## Computed values for crystals of space group Cmce: formation energy, volume per atom and maximum atomic spin moment

For 9 crystals of space group Cmce I ran PBE calculations in VASP. The table shows the resulting formation energy, volume per atom and maximum atomic spin moment. The mean atomic mass column comes straight from the chemical formula, not from the calculations.

| crystal | formation energy (eV/atom) | mean atomic mass (u) | volume per atom (Å³) | max. spin moment of an atom (μB) |
|---|---|---|---|---|
| SrCa2CrBi3 | -0.47 | 121 | 34.0 | 3.27 |
| Ba3MnSi3 | -0.18 | 79 | 31.6 | 0.45 |
| TiVPb3 | 0.18 | 144 | 22.6 | 1.09 |
| Mn2HgSn2 | 0.15 | 110 | 19.4 | 3.31 |
| Mn2GaSn2 | -0.01 | 83 | 17.4 | 2.62 |
| Y2Ni3Ge4 | -0.63 | 72 | 16.3 | 0.00 |
| Ti2CoNi2As4 | -0.40 | 64 | 14.5 | 0.00 |
| Zr2Ni3Si2Ge2 | -0.67 | 62 | 14.4 | 0.00 |
| Ta2Ni3P4 | -0.41 | 74 | 13.0 | 0.00 |

I see a tendency for a higher formation energy to come with a higher mean atomic mass, with a few entries that don't follow it. One case that doesn't fit is Ba3MnSi3 compared with SrCa2CrBi3. The formation energy of Ba3MnSi3 is -0.18 eV/atom and that of SrCa2CrBi3 is -0.47 eV/atom, but the mean atomic mass of Ba3MnSi3 (79 u) is lower than the 121 u of SrCa2CrBi3.

Of all the entries, TiVPb3 comes out with the highest formation energy (0.18 eV/atom), while the lowest formation energy belongs to Zr2Ni3Si2Ge2 (-0.67 eV/atom). Taking only the 4 crystals that contain nickel, the average formation energy is -0.53 eV/atom. The remaining crystals average -0.07 eV/atom.

PBE usually gives volumes slightly larger than measured, so the densities come out slightly too low.